Calculated values of longitudinal speed of sound and elastic constant C44 are given below for 15 crystals that contain zirconium. All were obtained with PET-OMat-S using UPET 0.3.1.

| crystal | structure | longitudinal speed of sound (km/s) | C44 (GPa) |
|---|---|---|---|
| MgZrTlAg | F-43m | 3.471 | 35.3 |
| ZrFe2PbO6 | R3 | 5.480 | 43.4 |
| ZrAl3 | Cu3Au type | 6.786 | 73.6 |
| ZrCrCN | P4/mmm | 7.867 | 118.3 |
| ZrNb2 | cubic Laves | 4.585 | 23.6 |
| ZrHfAl4C5 | R3m | 8.055 | 128.4 |
| ZrTiAg | P4/nmm | 4.480 | 45.6 |
| ZrTaNbN3 | P3m1 | 6.311 | 160.2 |
| ZrHfO4 | I-4m2 | 6.205 | 33.4 |
| ZrAg | P4/nmm | 4.417 | 68.2 |
| ZrN | rock salt | 7.554 | 101.2 |
| ZrNbSiB | R3m | 6.551 | 112.2 |
| ZrTaC2 | P-3m1 | 6.996 | 198.9 |
| ZrCrSiC | R3m | 5.992 | 27.8 |
| Zr2Ru3N5 | R-3m | 7.429 | 161.9 |

Where the longitudinal speed of sound is higher, the elastic constant C44 is, as a rule, higher too. An exception is formed by ZrHfO4 and ZrAg: the longitudinal speed of sound of ZrHfO4 (6.205 km/s) is higher than that of ZrAg (4.417 km/s), yet its elastic constant C44 (33.4 GPa) is lower than that of ZrAg (68.2 GPa). For ZrN relative to ZrTaNbN3, too, the tendency is not observed. With 7.554 km/s against 6.311 km/s, the longitudinal speed of sound of ZrN is higher, whereas its elastic constant C44 of 101.2 GPa is lower than the value of 160.2 GPa found for ZrTaNbN3. The highest longitudinal speed of sound in the table is found for ZrHfAl4C5 (8.055 km/s), the lowest for MgZrTlAg (3.471 km/s). For the 3 crystals that contain silver, the longitudinal speed of sound averages 4.123 km/s, whereas the remaining crystals average 6.651 km/s.